Calculated outward shift of the neighbours and maximum shift of a host atom of point defects in crystals that contain arsenic

The following table presents calculated values of the outward shift of the neighbours and maximum shift of a host atom for 10 point defects in crystals that contain arsenic. The calculations were performed in VASP 6.6.1 with PBEsol.

| crystal | crystal structure | defect | mean outward shift of neighbours (Å) | max. shift of a host atom (Å) |
|---|---|---|---|---|
| AlInAs2 | P-4m2 | Al vacancy, cell of 31 atoms | -0.275 | 0.300 |
| In2AsP | P-4m2 | As-on-P antisite, cell of 32 atoms | 0.065 | 0.065 |
| Ga2AsN | R3m | Ga-on-As antisite, cell of 28 atoms | -0.026 | 0.185 |
| Al3SbAs2 | P3m1 | Al vacancy (site 3 of 6), cell of 35 atoms | -0.114 | 0.305 |
| NiAs | NiAs type | Ni-on-As antisite, cell of 32 atoms | 0.033 | 0.088 |
| BaFe2As2 | I4/mmm | Ba vacancy, cell of 24 atoms | -0.020 | 0.133 |
| AlGaIn2Sb2As2 | Pmm2 | In vacancy, cell of 31 atoms | -0.412 | 0.582 |
| Ta2Nb4AsP5 | Cm | Nb vacancy (site 2 of 4), cell of 35 atoms | -0.043 | 0.084 |
| NiIrAs | P4/nmm | Ir-on-Ni antisite, cell of 24 atoms | 0.056 | 0.074 |
| LiMnAs | P4/nmm | Li-on-As antisite, cell of 24 atoms | 0.087 | 0.239 |

The largest outward shift of the neighbours in the table belongs to the Li-on-As antisite in LiMnAs, at 0.087 Å, while the smallest is that of the In vacancy in AlGaIn2Sb2As2, at -0.412 Å. In most cases, a larger maximum shift of a host atom is accompanied by a smaller outward shift of the neighbours. Compared with the Nb vacancy in Ta2Nb4AsP5, the Li-on-As antisite in LiMnAs has the larger maximum shift of a host atom (0.239 Å against 0.084 Å) and nevertheless the larger outward shift of the neighbours (0.087 Å against -0.043 Å), contrary to the tendency.